# Crystals that contain iodine and their minimum direct gaps

The table lists 18 crystals that contain iodine together with their minimum direct gaps, as calculated with PBEsol in FLEUR. For the geometry, we relied on structures relaxed earlier with r2SCAN. Unlike the other columns, the mean atomic mass comes straight from the formula rather than from the calculations. These calculations don't settle whether each crystal can be made. A few of them exist only on paper so far.

```
crystal	minimum direct gap (eV)	mean atomic mass (u)
NaI (rock salt)	3.540	75
Ca3H2I4 (I4/mmm)	2.628	70
KICl2 (R-3m)	2.359	59
RbPbI2Br (Pmmm)	2.142	125
Cs2HfI6 (Fm-3m)	2.136	134
TlI (Cmcm)	1.999	166
CsGeI2Br (Pmmm)	1.788	108
CsSnI2Br (Pmmm)	1.584	117
Rb2TeI6 (Fm-3m)	1.575	118
CsPbIBr2 (P4/mmm)	1.375	125
LaI3 (Fm-3m)	1.299	130
InI (Cmcm)	1.236	121
Cs2KInI6 (Fm-3m)	1.235	118
Cu2HgI4 (I-42m)	0.580	119
Cs2PtI6 (Fm-3m)	0.540	136
Rb2PtI6 (Fm-3m)	0.396	125
K2PtI6 (Fm-3m)	0.315	115
Na2PtI6 (Fm-3m)	0.198	111
```

We see no clear relation between the minimum direct gap and the mean atomic mass in this table.